Crystals of space group Pnma, calculated effective electron mass, density, minimum direct gap and formation energy

This record gives calculated effective electron mass, density, minimum direct gap and formation energy for 11 crystals of space group Pnma. The calculations were run in VASP with r2SCAN+rVV10.

```
crystal  electron mass (mₑ)  density (g/cm³)  minimum direct gap (eV)  formation energy (eV/atom)
SnICl                   0.5             4.92                    2.738                     −1.0091
ScGaO3                  0.7             5.40                    5.172                     −3.0242
YGaO3                   0.5             6.27                    4.804                     −3.1213
SnI2                    0.5             5.17                    2.177                     −0.7700
GeICl                   0.4             4.31                    2.765                     −0.7412
AlGaO3                  0.3             5.23                    3.629                     −2.6064
SnCl2                   0.8             4.06                    3.592                     −1.2076
SnBr2                   0.7             5.03                    3.037                     −1.0348
GaInO3                  0.2             7.36                    2.516                     −2.0177
Sc2Se3                  0.6             5.15                    0.454                     −1.8691
SnS                     0.2             5.08                    1.277                     −0.5619
```

The highest density in the table belonged to GaInO3, at 7.36 g/cm³, and the lowest to SnCl2, at 4.06 g/cm³. In most cases, the crystals with the higher density showed the lower formation energy. SnS and SnCl2 went against this trend. SnS had the higher density of the two (5.08 g/cm³ against 4.06 g/cm³), yet its formation energy was higher: −0.5619 eV/atom against −1.2076 eV/atom. Similar density did not mean similar formation energy here: Sc2Se3 and SnS had 5.15 g/cm³ and 5.08 g/cm³, but −1.8691 eV/atom and −0.5619 eV/atom. Averaged over the 4 crystals that contain oxygen, the density was 6.07 g/cm³. For the rest it was 4.82 g/cm³.